The minimum direct gaps of crystals that contain aluminium compared

Consider the 13 crystals that contain aluminium in the table below, whose minimum direct gaps have been obtained from HSE06 calculations run in VASP. The calculations were done on structures relaxed beforehand with a separate method, PBEsol. The mean atomic mass is simply obtained from the formula of each crystal, not from the calculations.

```
crystal    structure  mean atomic mass (u)  minimum direct gap (eV)
AlIn4As5       I-4m2                    86                      0.9
TaAlFe2      Heusler                    80                      1.8
GaAlAs2           Pm                    62                      1.8
AlCuS2        Pmn2_1                    39                      1.4
Al2GaInN4        R3m                    37                      2.2
Y2ScAlO6          R3                    35                      6.5
AlP             Pa-3                    29                      1.8
ScAl2GaO6         R3                    26                      6.5
Al2BP3          P3m1                    26                      2.1
Sc2AlBN4      P4/mmm                    23                      1.7
ScAl2BN4          Pm                    21                      3.9
LiAlO2          R-3m                    16                      8.4
LiAlH4         P-43m                     6                      6.6
```

Of all the crystals in the table, LiAlO2 has the largest minimum direct gap, 8.4 eV, and AlIn4As5 the smallest, 0.9 eV. As a rule, though not without exceptions, a larger minimum direct gap goes together with a lower mean atomic mass in this table. A case that runs against it is Al2GaInN4, whose minimum direct gap of 2.2 eV exceeds the 1.7 eV of Sc2AlBN4, while its mean atomic mass of 37 u is higher than the value for Sc2AlBN4, 23 u. The 3 crystals that contain oxygen have a mean minimum direct gap of 7.1 eV, while the others average 2.4 eV.